### Crystals of space group Pmmm that contain oxygen: Young's modulus, bulk modulus and mean nearest-neighbour distance

This table holds calculated Young's modulus, bulk modulus and mean nearest-neighbour distance of 7 crystals of space group Pmmm that contain oxygen. Method: PBEsol, program: VASP.

| crystal | Young's modulus (GPa) | bulk modulus (GPa) | mean nearest-neighbour distance (Å) |
|---|---|---|---|
| TiSiO4 | 350.5 | 248.5 | 1.8361 |
| Si2GeSnO8 | 346.5 | 243.8 | 1.8260 |
| SiGe2SnO8 | 322.5 | 232.4 | 1.8779 |
| Ti2GeSnO8 | 271.8 | 216.3 | 1.9469 |
| BaSrHfTiO6 | 270.0 | 177.2 | 2.1562 |
| ZrHf2SnO8 | 256.4 | 214.2 | 2.0756 |
| BaSrTiSnO6 | 252.0 | 166.9 | 2.1477 |

Mean nearest-neighbour distance ranges from 1.8260 Å for Si2GeSnO8 to 2.1562 Å for BaSrHfTiO6. The bulk modulus and the mean nearest-neighbour distance tend to move in opposite directions: a higher bulk modulus mostly comes with a smaller mean nearest-neighbour distance. Compare TiSiO4 and Si2GeSnO8: the bulk modulus is higher for TiSiO4 (248.5 GPa, against 243.8 GPa), but the mean nearest-neighbour distance is larger (1.8361 Å, against 1.8260 Å). These results say nothing about whether every listed crystal can be made, and some have never existed outside of paper.